All entries are calculated values: the change in volume per atom and gap between filled and empty levels of 10 point defects in crystals that contain oxygen, computed with r2SCAN using the unnamed plane-wave code.

```json
[
  {"crystal": "YScTa2O8", "crystal structure": "P2", "defect": "Zr-doped, cell of 48 atoms", "change in volume (%)": -0.417, "gap between filled and empty levels (eV)": 0.000},
  {"crystal": "BeO", "crystal structure": "wurtzite", "defect": "2.78% P", "change in volume (%)": 3.164, "gap between filled and empty levels (eV)": 0.000},
  {"crystal": "BaTiO3", "crystal structure": "Amm2", "defect": "Cs-doped, cell of 40 atoms", "change in volume (%)": 1.747, "gap between filled and empty levels (eV)": 0.000},
  {"crystal": "In2CdO4", "crystal structure": "spinel", "defect": "25% Mg", "change in volume (%)": -3.551, "gap between filled and empty levels (eV)": 0.000},
  {"crystal": "ZnAlInO4", "crystal structure": "Imma", "defect": "Cd-doped, cell of 28 atoms", "change in volume (%)": 0.267, "gap between filled and empty levels (eV)": 0.000},
  {"crystal": "HfSiO4", "crystal structure": "I4_1/amd", "defect": "V-doped, cell of 48 atoms", "change in volume (%)": 1.288, "gap between filled and empty levels (eV)": 0.413},
  {"crystal": "SiSn6O8", "crystal structure": "F-43m", "defect": "Pb-doped, cell of 30 atoms", "change in volume (%)": 0.566, "gap between filled and empty levels (eV)": 1.624},
  {"crystal": "SnSiO4", "crystal structure": "Cmmm", "defect": "3.12% N", "change in volume (%)": 0.466, "gap between filled and empty levels (eV)": 2.191},
  {"crystal": "Mg2SiSnO6", "crystal structure": "R3", "defect": "Ti-doped, cell of 40 atoms", "change in volume (%)": -1.198, "gap between filled and empty levels (eV)": 4.040},
  {"crystal": "SiO2", "crystal structure": "P6_322", "defect": "S-doped, cell of 36 atoms", "change in volume (%)": 1.647, "gap between filled and empty levels (eV)": 4.982}
]
```

Among the entries, 5 crystals contain silicon. Their mean gap between filled and empty levels is 2.650 eV, against 0.000 eV for the rest of the table. Neither a rising nor a falling trend of the gap between filled and empty levels with the change in volume per atom can be identified in these data.